## The minimum optical phonon frequency, density and elastic constant C11 of crystals that contain silver

Here I collect 7 crystals that contain silver together with their minimum optical phonon frequency, density and elastic constant C11. All values come from my own PBEsol calculations in Quantum ESPRESSO.

```
crystal   structure  min. optical phonon at Γ (cm⁻¹)  density (g/cm³)  C11 (GPa)
ScAg2        I4/mmm                           130.54              8.0        125
Li2AgPb       F-43m                           111.20              7.5         56
AgHF2          R-3m                           107.04              4.4         47
LiAlAg2     Heusler                           106.56              6.8        110
Ag3Au    Cu3Au type                           104.99             13.0        161
AgAuSn       I4/mmm                            39.77             12.0        121
AgI        wurtzite                            20.83              5.8         43
```

At one end of the range in elastic constant C11 stands Ag3Au with 161 GPa, at the other AgI with 43 GPa. Broadly, I see elastic constant C11 and density rising and falling together here, in the sense that a higher elastic constant C11 tends to come with a higher density. Compare ScAg2 and AgAuSn. The elastic constant C11 is 125 GPa for ScAg2 and 121 GPa for AgAuSn, the density 8.0 g/cm³ and 12.0 g/cm³. Here the crystal with the higher elastic constant C11 has the lower density, contrary to the trend.